## Computed values of density of states near the Fermi level, change in volume per atom and distance to the site's neighbours for point defects in crystals that contain iridium

This table contains 10 point defects in crystals that contain iridium together with their density of states near the Fermi level, change in volume per atom and distance to the site's neighbours. None of the values were taken from elsewhere, since I calculated all of them with PBEsol in the unnamed code.

\begin{tabular}{lrrrrr}
\hline
crystal & crystal structure & defect & DOS within 0.4 eV of the Fermi level (states/eV per atom) & change in volume (\%) & mean distance to neighbours (Å) \\
\hline
PtIr6 & Immm & 25\% Co & 1.02 & -1.0 & 2.688 \\
ThIr2 & cubic Laves & Ta-doped, cell of 24 atoms & 0.88 & -1.5 & 3.104 \\
TiIr3 & Cu3Au type & Nb-doped, cell of 32 atoms & 0.68 & 0.5 & 2.726 \\
Ti2Al2NiCu2Ir & P-4m2 & Cd-doped, cell of 32 atoms & 0.55 & 2.0 & 2.660 \\
Al4NiIr2Ru & R-3m & 25\% Fe & 0.52 & -0.5 & 2.562 \\
HfTiIr2Si4 & Pm & Pd-doped, cell of 32 atoms & 0.50 & 0.4 & 2.671 \\
IrO2 & rutile & 6.25\% C & 0.45 & 0.9 & 1.916 \\
ThIr3B2 & P6/mmm & Ru-doped, cell of 36 atoms & 0.40 & -0.2 & 2.241 \\
Ni3IrSi3Ge & Pm & 8.33\% Sb & 0.30 & 2.4 & 2.612 \\
TaIrO4 & Pmn2\_1 & 25\% Sb & 0.28 & 2.9 & 2.232 \\
\hline
\end{tabular}

There is a rough trend in the table. The crystals with a larger change in volume per atom usually have a lower density of states near the Fermi level. An example that breaks the pattern is Cd-doped Ti2Al2NiCu2Ir compared with Ru-doped ThIr3B2. Its change in volume per atom (2.0 %) is larger than that of Ru-doped ThIr3B2 (−0.2 %), and still its density of states near the Fermi level (0.55 states/eV per atom) is higher than the 0.40 states/eV per atom of Ru-doped ThIr3B2. At the top of the range for change in volume per atom is TaIrO4 with 25% Sb with 2.9 %, and at the bottom is Ta-doped ThIr2 with −1.5 %.